The table below lists the mean nearest-neighbour distance and formation energy of 9 crystals of three elements, all calculated with PET-OMat-S in UPET 0.3.1.

\begin{tabular}{lrrr}
\hline
crystal & structure & mean nearest-neighbour distance (Å) & formation energy (eV/atom) \\
\hline
TiSi3C4 & P3m1 & 1.9109 & -0.17 \\
Al6AsN5 & P3m1 & 1.9502 & -1.12 \\
Ga5InN6 & Cm & 1.9783 & -0.40 \\
LiMoC2 & R-3m & 2.1536 & 0.54 \\
Ta4CN & P2\_1/m & 2.1852 & -0.75 \\
ScZn3C2 & P6/mmm & 2.3372 & 0.70 \\
Al2AsP & R3m & 2.4098 & -0.55 \\
Mn4Al5Co & P4/mmm & 2.5701 & -0.36 \\
YAuTe2 & R3m & 2.8530 & -0.76 \\
\hline
\end{tabular}

We looked for a connection between the formation energy and the mean nearest-neighbour distance in these data, but there is no clear one. The 4 crystals that contain carbon have a mean formation energy of 0.08 eV/atom. The others average -0.64 eV/atom.